### Summary of formation energy, mean nearest-neighbour distance and band gap across crystals that contain magnesium

Entries: 9 crystals that contain magnesium. Columns: formation energy, mean nearest-neighbour distance and band gap, as calculated with PBEsol+D3(BJ) in VASP. Calculations like these leave open whether each crystal can be made. A few have never existed outside of paper.

```
crystal     structure  formation energy (eV/atom)  mean nearest-neighbour distance (Å)  band gap (eV)
MgCdHgTe3        P3m1                      −0.355                                2.766           0.38
MgCdHgSe3        P3m1                      −0.587                                2.582           0.26
Mg5TeSe4        I-4m2                      −1.083                                2.569           1.92
MgGeP2          I-42d                      −0.254                                2.367           1.22
MgIn4CdO8       F-43m                      −1.784                                2.119           1.46
MgIn2O4        spinel                      −2.024                                2.059           1.99
Mg3ZnSn2O8       R-3m                      −2.219                                1.998           1.24
Mg2AsN3        Cmc2_1                      −0.682                                1.873           2.72
Mg3ZnSi2O8       R-3m                      −2.742                                1.776           3.77
```

MgCdHgTe3 has the largest mean nearest-neighbour distance (2.766 Å), Mg3ZnSi2O8 the smallest (1.776 Å). Where the mean nearest-neighbour distance is larger, the band gap is smaller in most cases. The comparison between Mg5TeSe4 and Mg3ZnSn2O8 breaks the pattern. The mean nearest-neighbour distance is 2.569 Å for Mg5TeSe4 and 1.998 Å for Mg3ZnSn2O8, but the band gap of Mg5TeSe4, 1.92 eV, is larger than the 1.24 eV found for Mg3ZnSn2O8. A similar mean nearest-neighbour distance does not ensure a similar band gap: MgCdHgSe3 and Mg5TeSe4 have 2.582 Å and 2.569 Å, yet 0.26 eV and 1.92 eV.